### Minimum direct gap and formation energy of crystals that contain indium

Below are minimum direct gap and formation energy for 9 crystals that contain indium. They come from calculations with LDA, carried out in ABINIT. The mean atomic mass needs no calculation, since it follows from the formula of each crystal.

```
crystal            minimum direct gap (eV)  formation energy (eV/atom)  mean atomic mass (u)
InAlSb2 (P3m1)                       0.467                      −0.101                    96
AlInAs2 (R3m)                        0.558                      −0.319                    73
GaInAsP (P3m1)                       0.276                      −0.260                    73
GaInN2 (I-42d)                       0.633                      −0.494                    53
ScGaIn2N4 (R-3m)                     1.548                      −0.651                    50
AlGa2In3N6 (P31m)                    0.766                      −0.590                    50
Sc2AlIn3N6 (P31m)                    1.622                      −1.028                    45
ScAl2In3N6 (P31m)                    1.482                      −0.961                    44
AlIn3B2N6 (P31m)                     0.996                      −0.411                    40
```

InAlSb2 has the highest formation energy here, at −0.101 eV/atom, and Sc2AlIn3N6 the lowest, at −1.028 eV/atom. Broadly, a higher formation energy comes with a smaller minimum direct gap in this table, although the pattern is not strict. The tendency does not hold for InAlSb2 and GaInAsP. Although InAlSb2 has the higher formation energy, −0.101 eV/atom compared with −0.260 eV/atom, its minimum direct gap of 0.467 eV is larger than the 0.276 eV of GaInAsP.